The table lists the ionisation energy and electron affinity of 8 sheets that contain tin. All values were calculated with PW91 in GPAW. The atomic positions and cells had already been relaxed with PBE.

\begin{tabular}{lrr}
\hline
crystal & ionisation energy (eV) & electron affinity (eV) \\
\hline
PtSnS4 & 6.19 & 4.949 \\
GeSnSe4 & 5.88 & 5.623 \\
Ge2SnSb6Te12 & 4.96 & 4.286 \\
SnO & 5.19 & 2.139 \\
SnBiSbTe4 & 5.15 & 4.457 \\
SnSb2Te4 & 5.03 & 4.399 \\
ZrSnS4 & 6.66 & 6.347 \\
SiGeSn2Se8 & 5.80 & 5.640 \\
\hline
\end{tabular}

As a rule, a larger electron affinity goes with a higher ionisation energy in this table. The tendency does not hold for SnSb2Te4 and SnO. The electron affinity of SnSb2Te4 is 4.399 eV, that of SnO is 2.139 eV. The ionisation energy of SnSb2Te4 is 5.03 eV, that of SnO is 5.19 eV, so it is lower for SnSb2Te4.